## Density of states near the Fermi level, density and lattice parameter c of crystals of space group Pmc2_1 that contain silicon

The table lists the density of states near the Fermi level, density and lattice parameter c of 7 crystals of space group Pmc2_1 that contain silicon. The values were calculated with LDA in GPAW.

```
crystal   DOS within 0.2 eV of the Fermi level (states/eV per atom)  density (g/cm³)  c (Å)
ZrTiSi2                                                        0.30            5.177   6.69
PdPtSi2                                                        0.25           10.249   5.51
PdIrSi2                                                        0.20           10.442   5.41
NiPdSiGe                                                       0.25            8.165   5.37
NiPtSi2                                                        0.24            9.832   5.33
CoNiSiGe                                                       0.35            7.560   5.18
Ni2SiGe                                                        0.27            7.452   5.13
```

The lowest density is found for ZrTiSi2, with 5.177 g/cm³. The highest is found for PdIrSi2, with 10.442 g/cm³. Most crystals with a higher density show a lower density of states near the Fermi level. PdPtSi2 goes against this tendency when set beside NiPtSi2. Its density is higher (10.249 g/cm³ against 9.832 g/cm³). Its density of states near the Fermi level is higher (0.25 states/eV per atom against 0.24 states/eV per atom). With a density of 7.560 g/cm³, CoNiSiGe is close to Ni2SiGe at 7.452 g/cm³. Yet the density of states near the Fermi level of CoNiSiGe is 0.35 states/eV per atom, against 0.27 states/eV per atom for Ni2SiGe. The 3 crystals that contain palladium have a mean density of 9.619 g/cm³. The others have a mean of 7.505 g/cm³.

LDA usually gives volumes slightly smaller than measured ones. Its densities are therefore slightly too high.